For each of 17 crystals that contain tantalum, the following table gives the elastic constant C11, elastic constant C44, transverse speed of sound and density as calculated with PET-OMAD-S in UPET.

```
crystal            C11 (GPa)  C44 (GPa)  transverse speed of sound (km/s)  density (g/cm³)
TaNbW2 (P4/mmm)          304      59.98                               1.9            16.11
LiTa2Mo (Heusler)        220      70.88                               2.1            12.29
TaMo2 (I4/mmm)           388      72.00                               2.5            12.89
Ta2Co (I4/mcm)           311      81.09                               2.1            15.46
TaNb2P3 (P-3m1)          241      90.60                               2.5             8.00
TaC (WC type)            435      96.46                               3.0            14.15
TaMoN (P3m1)             397     104.70                               2.8            12.84
Ta2NbC3 (I4/mmm)         488     110.19                               3.5            12.38
TaAlRu2 (P4/mmm)         407     114.62                               3.3            11.87
TaSi5C6 (R3)             391     119.24                               5.1             4.95
TaSi2 (P6_422)           339     119.78                               3.7             9.17
Ta6Si2B (P-62m)          344     121.33                               2.8            14.05
Zr2TaC2N (P3m1)          440     179.88                               4.0             9.40
TaNbRh6 (P4/mmm)         481     182.65                               3.4            13.03
ZrHf2TaN4 (R-3m)         428     195.43                               3.3            12.67
TaVN2 (P-6m2)            577     197.39                               4.4            11.25
Hf3TaB8 (P6/mmm)         541     228.33                               4.2            11.66
```

The lowest elastic constant C44 is found for TaNbW2 (59.98 GPa), the highest elastic constant C44 for Hf3TaB8 (228.33 GPa). Crystals with a higher elastic constant C44 tend to have a higher transverse speed of sound as well. Compared with TaSi5C6, ZrHf2TaN4 has a higher elastic constant C44 (195.43 GPa vs. 119.24 GPa) and still a lower transverse speed of sound (3.3 km/s vs. 5.1 km/s), contrary to the trend. Another exception concerns Ta6Si2B and Ta2NbC3: Ta6Si2B has the higher elastic constant C44 of the two (121.33 GPa versus 110.19 GPa), yet its transverse speed of sound (2.8 km/s) is lower than that of Ta2NbC3 (3.5 km/s). A similar elastic constant C44 does not guarantee a similar transverse speed of sound: TaSi5C6 and TaSi2 have 119.24 GPa and 119.78 GPa, respectively, but 5.1 km/s and 3.7 km/s.